## Crystals of space group Imm2: density of states near the Fermi level, Fermi velocity and volume per atom

This table covers 10 crystals of space group Imm2. The columns give density of states near the Fermi level, Fermi velocity and volume per atom, calculated with PBEsol in VASP 6.6.1.

| crystal | DOS within 0.2 eV of the Fermi level (states/eV per atom) | mean Fermi velocity (×10⁵ m/s) | volume per atom (Å³) |
|---|---|---|---|
| AlCuPt | 0.29 | 9.2 | 13.38 |
| NbWMo2 | 0.46 | 7.6 | 15.90 |
| RuRe3 | 0.71 | 5.0 | 14.23 |
| TiMoSi2 | 0.42 | 4.6 | 14.37 |
| Ta2SeC | 0.18 | 3.6 | 14.17 |
| CoAgIr | 0.91 | 3.1 | 14.01 |
| TaCrN2 | 0.55 | 2.8 | 9.38 |
| Nb2PbS | 0.72 | 2.7 | 18.95 |
| TaAg2W | 0.96 | 2.7 | 16.95 |
| PdRh3 | 1.92 | 2.6 | 13.81 |

PdRh3 has the highest density of states near the Fermi level in the table, 1.92 states/eV per atom. The lowest density of states near the Fermi level belongs to Ta2SeC, with 0.18 states/eV per atom. Crystals with a higher density of states near the Fermi level mostly have a lower Fermi velocity. NbWMo2 does not follow this. Its density of states near the Fermi level is higher than that of Ta2SeC, 0.46 states/eV per atom against 0.18 states/eV per atom. Yet its Fermi velocity is higher: 7.6 ×10⁵ m/s against 3.6 ×10⁵ m/s.